# Calculated density, Young's modulus and longitudinal speed of sound for crystals of space group Immm

I ran SevenNet-l3i5 calculations in SevenNet for 10 crystals of space group Immm, and the table gives the resulting density, Young's modulus and longitudinal speed of sound. I took the mean atomic mass directly from the formula, as it did not come out of the calculations.

| crystal | mean atomic mass (u) | density (g/cm³) | Young's modulus (GPa) | longitudinal speed of sound (km/s) |
|---|---|---|---|---|
| CuAg2PtSn2 | 119 | 10.2 | 32 | 3.0 |
| AlGaIn2Te3Se | 99 | 5.9 | 48 | 3.3 |
| Sr2PdSe3 | 86 | 5.1 | 52 | 3.7 |
| Hf3Mo2N5 | 80 | 11.7 | 183 | 5.3 |
| Zr2Hf3N5 | 79 | 11.0 | 314 | 6.2 |
| Zr2HfN3 | 67 | 9.3 | 317 | 6.7 |
| Nb2CrCN2 | 46 | 7.4 | 223 | 6.5 |
| Co2Ni3Si10 | 38 | 4.9 | 89 | 6.7 |
| TiSiSn2O8 | 37 | 5.6 | 256 | 7.7 |
| Mg4ZnO5 | 24 | 4.1 | 225 | 8.1 |

The longitudinal speed of sound ranged from 3.0 km/s for CuAg2PtSn2 up to 8.1 km/s for Mg4ZnO5. There was a general tendency for a higher longitudinal speed of sound to go with a lower mean atomic mass. Zr2HfN3 and Nb2CrCN2 did not fit this. The longitudinal speed of sound of Zr2HfN3 was higher (6.7 km/s against 6.5 km/s), but its mean atomic mass was higher, 67 u against 46 u.